### Survey of crystals that contain copper with respect to volume per atom and minimum optical phonon frequency

The table below lists the volume per atom and minimum optical phonon frequency of 6 crystals that contain copper, calculated with CHGNet 0.3.0 in the chgnet package.

| crystal | structure | volume per atom (Å³) | min. optical phonon at Γ (cm⁻¹) |
|---|---|---|---|
| Cu3WPb3Sb2O14 | P321 | 15.53 | -92 |
| Cu2O | Pn-3m | 13.08 | 45 |
| MgCuW2O8 | P2 | 11.38 | 68 |
| Co2CuS4 | spinel | 15.28 | 94 |
| Cr4AlCuS8 | F-43m | 17.61 | 97 |
| NiCu3 | Cu3Au type | 11.47 | 133 |

Of the crystals in the table, Cr4AlCuS8 has the largest volume per atom at 17.61 Å³, and MgCuW2O8 the smallest at 11.38 Å³. In this table, the volume per atom shows no clear dependence on the minimum optical phonon frequency.

Where the table lists a negative phonon frequency, the value should be read as imaginary. Such a frequency shows that the structure, in its present form, is not stable.